Computed effective electron mass, band gap, mean nearest-neighbour distance and effective hole mass across crystals that contain gallium

Calculations with LDA in SIESTA gave the effective electron mass, band gap, mean nearest-neighbour distance and effective hole mass shown here. The set covers 13 crystals that contain gallium.

| crystal | structure | electron mass (mₑ) | band gap (eV) | mean nearest-neighbour distance (Å) | hole mass (mₑ) |
|---|---|---|---|---|---|
| Al4GaSb5 | Imm2 | 0.161 | 1.03 | 2.644 | 0.16 |
| Ga2In6Se5S3 | Pm | 0.087 | 0.47 | 2.508 | 0.15 |
| AlGa2SbAs2 | I-4m2 | 0.035 | 0.34 | 2.491 | 0.08 |
| GaIn5P6 | P3m1 | 0.085 | 0.45 | 2.481 | 0.16 |
| Al2Ga2InAs5 | Cm | 0.052 | 0.79 | 2.462 | 0.13 |
| Ga2In3AsP4 | R3m | 0.057 | 0.53 | 2.455 | 0.12 |
| ZnGaInSe4 | I-4 | 0.099 | 1.08 | 2.453 | 0.21 |
| GaAlAs2 | R3m | 0.062 | 0.88 | 2.448 | 0.14 |
| AlGaIn2P4 | R3m | 0.105 | 0.84 | 2.411 | 0.21 |
| Al3Ga2As3P2 | R3m | 0.340 | 1.21 | 2.388 | 0.21 |
| AgGaS2 | I-42d | 0.138 | 1.08 | 2.334 | 0.36 |
| GaP | R-3m | 0.273 | 0.75 | 2.283 | 0.22 |
| Al4GaN5 | R3m | 0.379 | 2.86 | 1.883 | 0.70 |

The mean nearest-neighbour distance spans from 1.883 Å for Al4GaN5 to 2.644 Å for Al4GaSb5. A larger effective hole mass usually goes with a smaller mean nearest-neighbour distance in this table. Not all pairs follow the trend. Al4GaSb5 has a larger effective hole mass than Ga2In3AsP4 (0.16 mₑ vs. 0.12 mₑ). Its mean nearest-neighbour distance is larger, though: 2.644 Å vs. 2.455 Å. The same break in the trend appears for GaIn5P6 and GaAlAs2. The effective hole mass of GaIn5P6 (0.16 mₑ) is larger than that of GaAlAs2 (0.14 mₑ). Even so, the mean nearest-neighbour distance of GaIn5P6 (2.481 Å) is larger than that of GaAlAs2 (2.448 Å).